**Computed values for crystals that contain tin: density and maximum zone-centre phonon frequency without LO shift**

We look at 9 crystals that contain tin in this table. The columns hold the density and maximum zone-centre phonon frequency without LO shift. Every value was calculated with GPAW 26.7.0 using LDA.

| crystal | structure | density (g/cm³) | max. phonon at Γ, no LO shift (cm⁻¹) |
|---|---|---|---|
| SnO2 | P3_121 | 5.653 | 753.73 |
| MoSnS4 | P-6m2 | 5.063 | 427.95 |
| LiMgRhSn | F-43m | 6.769 | 376.55 |
| Li2AuSn | F-43m | 8.479 | 352.85 |
| Li2AgSn | F-43m | 6.115 | 351.51 |
| GeSn | zinc blende | 5.746 | 234.49 |
| PbSnS2 | R-3m | 6.782 | 232.31 |
| LaSn3 | Cu3Au type | 7.986 | 151.76 |
| LuAuSn | half-Heusler | 11.909 | 148.45 |

Now compare maximum zone-centre phonon frequency without LO shift and density. Crystals with a higher maximum zone-centre phonon frequency without LO shift mostly have a lower density. This is a tendency, not a strict rule. Here is a case that breaks the rule. LiMgRhSn has a maximum zone-centre phonon frequency without LO shift of 376.55 cm⁻¹, GeSn one of 234.49 cm⁻¹. So the maximum zone-centre phonon frequency without LO shift is higher for LiMgRhSn. Its density is 6.769 g/cm³, though, and that is higher than 5.746 g/cm³ for GeSn. Start with the extremes. SnO2 has the highest maximum zone-centre phonon frequency without LO shift in the table, at 753.73 cm⁻¹. LuAuSn has the lowest, at 148.45 cm⁻¹.